**Calculated maximum atomic spin moment and density of states near the Fermi level in point defects in crystals that contain cobalt**

Calculations with PBE in Quantum ESPRESSO gave maximum atomic spin moment and density of states near the Fermi level for 13 point defects in crystals that contain cobalt. The table collects the results. These calculations start from structures relaxed with PBEsol.

```
crystal   crystal structure                        defect  max. spin moment of an atom (μB)  DOS within 0.4 eV of the Fermi level (states/eV per atom)
MnCo6Pt              P4/mmm                      16.7% Zn                               2.9                                                        1.1
FeCoNi                 I4mm                        20% Zn                               2.6                                                        1.1
MgCoO2                 R-3m                        25% Bi                               2.3                                                        0.3
Co2Cu                 P-3m1                      12.5% Fe                               2.3                                                        0.8
Co5PdPt4             P4/mmm                        25% Au                               1.9                                                        1.2
Co2Pt3Ir              P-3m1                      16.7% Pd                               1.9                                                        1.2
Co3Ni4Cu               P3m1                        25% Pd                               1.9                                                        1.1
Co3Rh                 P-6m2                        25% Pd                               1.8                                                        1.0
Co                      hcp                      6.25% Pt                               1.7                                                        0.9
TiTa2Co9               P3m1                      11.1% Ru                               1.4                                                        1.3
SrCo2P2              I4/mmm                        25% Sb                               0.4                                                        0.7
AlCo              CsCl type                        25% Ni                               0.3                                                        0.5
NbCo2           cubic Laves  Nb vacancy, cell of 23 atoms                               0.0                                                        1.4
```

In this table the density of states near the Fermi level and the maximum atomic spin moment show no clear relation. At 2.9 μB, MnCo6Pt with 16.7% Zn has the largest maximum atomic spin moment in the table. At the other end stands the Nb vacancy in NbCo2, with 0.0 μB.